## Calculated density and volume per atom for crystals of space group Pm

The table below lists the density and volume per atom of 8 crystals of space group Pm, calculated with PET-MAD-S 1.6 in UPET. The column for the mean atomic mass is taken from the formula rather than from the calculations.

| crystal | mean atomic mass (u) | density (g/cm³) | volume per atom (Å³) |
|---|---|---|---|
| Mg5Zn5AgAu | 63 | 5.8 | 17.900 |
| GeSn | 96 | 5.5 | 29.045 |
| Si11Ge5 | 42 | 3.3 | 20.937 |
| Ti2IrMoSi4 | 62 | 7.2 | 14.266 |
| Mg2ZnCdS4 | 44 | 3.3 | 22.498 |
| SiGe5P8 | 46 | 3.3 | 22.917 |
| ZrTiSiGe | 60 | 5.9 | 16.905 |
| ZrTa3Si4 | 93 | 9.9 | 15.574 |

The largest volume per atom belongs to GeSn, and the smallest to Ti2IrMoSi4. A larger volume per atom tends to come with a lower density in this table.

GeSn does not fit this tendency. Its volume per atom is larger than that of Si11Ge5 (29.045 Å³ against 20.937 Å³), yet its density is higher (5.5 g/cm³ against 3.3 g/cm³). The higher density of GeSn comes from its heavier atoms, at 96 u on average against 42 u for Si11Ge5. This outweighs the larger volume per atom of GeSn, since density is simply mean atomic mass divided by volume per atom.